**Table of volume per atom and density for crystals that contain thallium**

Entries: 10 crystals that contain thallium. For each, volume per atom and density as calculated with PBE (VASP 6.6.1).

| crystal | structure | volume per atom (Å³) | density (g/cm³) |
|---|---|---|---|
| AlTl2 | P6/mmm | 27.9 | 8.6 |
| TlCo2 | fluorite | 17.8 | 10.0 |
| CaTl2H2 | P-3m1 | 22.9 | 6.5 |
| Al5TlCl2 | P4mm | 30.4 | 2.8 |
| GaTl5 | P6/mmm | 51.8 | 5.8 |
| BeTl | Pmma | 21.2 | 8.4 |
| TlB | Fd-3m | 19.9 | 9.0 |
| Tl3Cu | Cu3Au type | 26.2 | 10.7 |
| Sr2Tl3 | Pm-3m | 46.3 | 5.7 |
| TlRh4 | Im-3m | 20.7 | 9.9 |

The highest density belongs to Tl3Cu (10.7 g/cm³) and the lowest to Al5TlCl2 (2.8 g/cm³). Where the density is higher, the volume per atom is mostly smaller. Tl3Cu vs TlB: the density of Tl3Cu is higher (10.7 g/cm³ vs 9.0 g/cm³), its volume per atom larger (26.2 Å³ vs 19.9 Å³). Contrary to the trend. The mean atomic mass of Tl3Cu is 169 u, that of TlB is 108 u. This is why Tl3Cu ends up denser than TlB despite its larger volume per atom.